Computed minimum direct gap and formation energy for crystals that contain hafnium

This entry gives the calculated minimum direct gap and formation energy for 19 crystals that contain hafnium, obtained with PBEsol in VASP. The mean atomic mass listed here derives from the formula and needs no calculation.

```
crystal     structure  mean atomic mass (u)  minimum direct gap (eV)  formation energy (eV/atom)
ZrHf2O6        I4/mmm                  60.5                    3.613                       -3.59
SrSc2HfO6      Pmc2_1                  45.2                    3.977                       -3.47
Ba3Zr2HfO9     P4/mmm                  61.1                    3.407                       -3.46
ZrHf2TiO8        P2/m                  52.0                    2.385                       -3.45
BaSrHfTiO6     P4/mmm                  54.7                    2.036                       -3.35
ZrHfTi2O8        Pmmm                  41.1                    2.107                       -3.32
Zr2HfSiO8        P2/m                  43.1                    2.518                       -3.25
Hf3SiO8          Amm2                  57.6                    3.561                       -3.24
Sr3Hf2PbO9      P-3m1                  64.7                    3.386                       -2.89
Hf2SiSnO8         P-1                  52.6                    2.952                       -2.86
HfTi2Pb3O9       P4mm                  69.3                    1.931                       -2.49
HfSiGe2O8        Cmmm                  40.0                    2.264                       -2.42
Ba3HfPb2O9       Amm2                  76.6                    0.369                       -2.35
Hf2Ge3O10        C2/m                  49.0                    1.620                       -2.18
Zr3HfSe8         Pmm2                  90.3                    0.348                       -1.08
Hf2Pb3S7       I4/mmm                 100.2                    1.157                       -0.89
HfCu2Se3         C2/m                  90.4                    0.559                       -0.74
HfGeSn2As4         Cm                  98.5                    0.614                        0.04
HfSi2Ge3         P3m1                  75.4                    0.326                        0.25
```

A larger minimum direct gap generally goes along with a lower formation energy in this table, although the trend is not strict. Against the trend, the formation energy of Hf2SiSnO8 is higher than that of BaSrHfTiO6, -2.86 eV/atom against -3.35 eV/atom, although its minimum direct gap is larger, 2.952 eV against 2.036 eV. No crystal here exceeds SrSc2HfO6 in minimum direct gap (3.977 eV), and none falls below HfSi2Ge3 (0.326 eV). Averaged over the 14 crystals that contain oxygen, the minimum direct gap is 2.580 eV. The remaining crystals average 0.601 eV.